The table below lists 7 crystals that contain iron with their density of states near the Fermi level, degree of spin polarisation near the Fermi level, maximum atomic spin moment and Young's modulus. All of these values come from BEEF-vdW calculations run in VASP.

```
crystal	structure	DOS within 0.2 eV of the Fermi level (states/eV per atom)	degree of spin polarisation (%)	max. spin moment of an atom (μB)	Young's modulus (GPa)
FeCo2Pb	Heusler	1.03	65.58	3.000	114
ZnFeCo2	Heusler	0.81	52.86	2.667	176
GaFeCo2	Heusler	0.28	49.47	2.778	224
Fe2CoPb	F-43m	0.89	49.32	2.788	103
Fe2CoSn	F-43m	0.78	38.84	2.740	157
InFeCo2	Heusler	0.44	5.46	2.846	163
Fe2CoGe	F-43m	0.58	1.12	2.674	206
```

The Young's modulus spans from 103 GPa for Fe2CoPb up to 224 GPa for GaFeCo2. The density of states near the Fermi level and the Young's modulus mostly pull in opposite directions here. Where the density of states near the Fermi level is higher, the Young's modulus is usually lower. One pair that breaks the pattern is FeCo2Pb and Fe2CoPb. The density of states near the Fermi level of FeCo2Pb is 1.03 states/eV per atom and that of Fe2CoPb is 0.89 states/eV per atom, yet the Young's modulus of FeCo2Pb, 114 GPa, is higher than the 103 GPa of Fe2CoPb. Here is a nice series: Fe2CoGe 206 GPa, Fe2CoSn 157 GPa, Fe2CoPb 103 GPa. One element moves down its group, and the Young's modulus shrinks with each step.